This table gives calculated values of the Poisson's ratio, mean nearest-neighbour distance and density for 17 crystals that contain tungsten. The calculations used PBEsol and were carried out in VASP.

| crystal | Poisson's ratio | mean nearest-neighbour distance (Å) | density (g/cm³) |
|---|---|---|---|
| WSn2 (P6_222) | 0.2817 | 2.89 | 12.16 |
| TaW (Cmmm) | 0.3596 | 2.76 | 18.33 |
| NbW2Mo (P4mm) | 0.3064 | 2.74 | 14.44 |
| AgRu2W (Heusler) | 0.3914 | 2.67 | 13.98 |
| TaW3 (P4_2/mmc) | 0.3274 | 2.61 | 18.55 |
| NbW2MoSi8 (Cmmm) | 0.1927 | 2.61 | 7.95 |
| WGe (WC type) | 0.2846 | 2.56 | 13.63 |
| RuWSi (half-Heusler) | 0.3426 | 2.50 | 10.80 |
| ZnWSe4 (P2/c) | 0.3801 | 2.43 | 7.15 |
| WS3 (P6/mmm) | 0.2746 | 2.32 | 4.26 |
| TiWN2 (Pmm2) | 0.2032 | 2.14 | 11.11 |
| TiWN (R3m) | 0.3548 | 2.08 | 11.41 |
| Ta2WB6 (R-3m) | 0.2569 | 1.96 | 12.59 |
| WSiC2 (P-4m2) | 0.3579 | 1.94 | 8.36 |
| WSi3C4 (P-43m) | 0.2916 | 1.93 | 5.85 |
| VWB4 (Pmma) | 0.2518 | 1.93 | 9.35 |
| SrCaW2O8 (I-4) | 0.3191 | 1.91 | 6.31 |

No evident connection between the Poisson's ratio and the density can be discerned in these data. Although the Poisson's ratio of TaW (0.3596) is close to that of WSiC2 (0.3579), the two crystals differ markedly in density: 18.33 g/cm³ against 8.36 g/cm³.